**Calculated electron affinity and minimum direct gap for films that contain oxygen**

Using SIESTA with PBE+D3, the electron affinity and minimum direct gap were calculated for 12 films that contain oxygen, and the results are collected in the table below. The crystal structures used here had been relaxed beforehand with a different method, PBE.

```
crystal,crystal structure,film,electron affinity (eV),minimum direct gap (eV)
CaLaAlO4(100),I4mm,7.5 Å,1.102,3.7
CsClO4(001),F-43m,12.1 Å,1.308,5.5
NaLaSeO(11-20),R3m,12.0 Å,1.845,1.9
MgZnO2(11-20),P3m1,4.9 Å,3.060,2.3
Al2O3(10-11),R-3c,7.9 Å,3.770,3.6
Mg2As2O7(110),C2/m,10.4 Å,4.111,3.2
SiO2(110),rutile,12.0 Å,4.183,3.8
AlInO3(010),Cc,9.2 Å,4.515,2.0
InGaZnO4(11-20),R3m,6.7 Å,4.743,1.6
AlGaO3(11-20),R3c,9.9 Å,4.933,2.1
In2O3(0001),R-3c,9.8 Å,5.072,1.4
SnO2(0001),P3_221,6.4 Å,6.473,1.6
```

The largest minimum direct gap is found for CsClO4(001) and the smallest for In2O3(0001), with values of 5.5 eV and 1.4 eV. The minimum direct gap and the electron affinity tend to move in opposite directions, so a larger minimum direct gap usually comes with a smaller electron affinity.

SiO2(110) departs from this tendency: its minimum direct gap is larger than that of NaLaSeO(11-20) (3.8 eV against 1.9 eV), yet its electron affinity is larger (4.183 eV against 1.845 eV). The 3 crystals that contain indium have a mean minimum direct gap of 1.7 eV, while the others have a mean minimum direct gap of 3.1 eV.